**Crystals of three elements and their calculated densities of states near the Fermi level**

The densities of states near the Fermi level of 10 crystals of three elements were calculated with LDA, using SIESTA, and are collected in the table. Before these calculations, all structures were relaxed with PBEsol. Mean atomic masses were determined from the formulas and are not computed results.

| crystal | structure | mean atomic mass (u) | DOS within 0.2 eV of the Fermi level (states/eV per atom) |
|---|---|---|---|
| AgPbAs | P4_2/mmc | 130 | 0.25 |
| TiZnTe4 | P2/m | 104 | 0.43 |
| Hf4C3N | Pm-3m | 96 | 0.17 |
| HfTiN | Cmmm | 80 | 0.46 |
| LiAg2As | Heusler | 74 | 0.14 |
| ZrHfC2 | P4/mmm | 73 | 0.14 |
| Li3BiSe4 | Cmmm | 68 | 0.24 |
| ZnCu6Ge | P-6m2 | 65 | 0.30 |
| GaAl3As4 | P-3m1 | 56 | 0.30 |
| V4C3N | Pm-3m | 32 | 0.58 |

Within the present data, the density of states near the Fermi level gives no clear indication of the mean atomic mass. A mean density of states near the Fermi level of 0.40 states/eV per atom is found for the 3 crystals that contain nitrogen, against 0.26 states/eV per atom for the rest.